Crystals that contain platinum and their volume per atom, Fermi velocity and density of states near the Fermi level

Each row of the table is one of 6 crystals that contain platinum. The columns give the volume per atom, Fermi velocity and density of states near the Fermi level from revPBE calculations. Quantum ESPRESSO was used for all of them.

| crystal | structure | volume per atom (Å³) | mean Fermi velocity (×10⁵ m/s) | DOS within 0.2 eV of the Fermi level (states/eV per atom) |
|---|---|---|---|---|
| Ni3Pt | Cu3Au type | 12.43 | 2.54 | 1.634 |
| Fe3Pt | Cu3Au type | 13.32 | 3.07 | 1.109 |
| FePt3 | Cu3Au type | 15.11 | 3.27 | 1.014 |
| InPt3 | Cu3Au type | 16.77 | 3.78 | 0.791 |
| LiMg2Pt | Heusler | 16.97 | 8.00 | 0.379 |
| MnPtSb | half-Heusler | 20.67 | 6.77 | 0.342 |

Ordering by volume per atom reverses the order by density of states near the Fermi level exactly. The range of the volume per atom runs from 12.43 Å³ for Ni3Pt to 20.67 Å³ for MnPtSb.